Calculated values of surface energy, ionisation energy, mean nearest-neighbour distance and band gap are given below for 16 films with (110) faces. All calculations used r2SCAN+D4 and were run in the unnamed plane-wave code.

| crystal | crystal structure | film | surface energy (J/m²) | ionisation energy (eV) | mean nearest-neighbour distance (Å) | band gap (eV) |
|---|---|---|---|---|---|---|
| Cu2SiS3(110) | Cmc2_1 | 16.3 Å | 0.6 | 5.37 | 2.152 | 1.514 |
| AgGaS2(110) | I-42d | 10.0 Å | 0.6 | 6.21 | 2.303 | 2.149 |
| CdTe(110) | zinc blende | 11.7 Å | 0.3 | 5.51 | 2.791 | 1.749 |
| MgO(110) | rock salt | 6.0 Å | 2.6 | 4.90 | 1.991 | 2.609 |
| MgF2(110) | rutile | 16.4 Å | 0.9 | 9.29 | 1.953 | 6.958 |
| GaSb(110) | zinc blende | 6.6 Å | 0.7 | 4.77 | 2.640 | 0.208 |
| ThSiO4(110) | I4_1/amd | 10.1 Å | 1.4 | 7.27 | 1.752 | 4.745 |
| Mg3ZnO4(110) | P4/mmm | 6.3 Å | 1.2 | 4.89 | 2.091 | 2.941 |
| Ag2O3(110) | Fdd2 | 16.2 Å | 1.8 | 6.34 | 1.981 | 0.270 |
| CdSiBi2(110) | I-42d | 11.5 Å | 0.4 | 4.41 | 2.717 | 0.270 |
| BP(110) | zinc blende | 9.6 Å | 2.3 | 5.77 | 1.924 | 0.725 |
| ZnCdO2(110) | P4/mmm | 9.0 Å | 0.7 | 4.65 | 2.160 | 0.300 |
| Cd2SeS(110) | I-42d | 8.4 Å | 0.5 | 6.12 | 2.517 | 1.942 |
| ZnTe(110) | zinc blende | 8.7 Å | 0.4 | 5.43 | 2.591 | 2.359 |
| MgZnO2(110) | P4/mmm | 17.0 Å | 1.1 | 4.59 | 2.108 | 1.998 |
| BeTe(110) | zinc blende | 5.9 Å | 0.6 | 5.68 | 2.387 | 1.617 |

Crystals whose surface energy is higher mostly show a smaller mean nearest-neighbour distance. This does not hold for every pair. MgO(110) has the higher surface energy (2.6 J/m² against 1.4 J/m² for ThSiO4(110)), yet its mean nearest-neighbour distance is larger: 1.991 Å against 1.752 Å. For the 6 entries that contain oxygen, the mean surface energy is 1.5 J/m². The remaining entries have a mean of 0.7 J/m².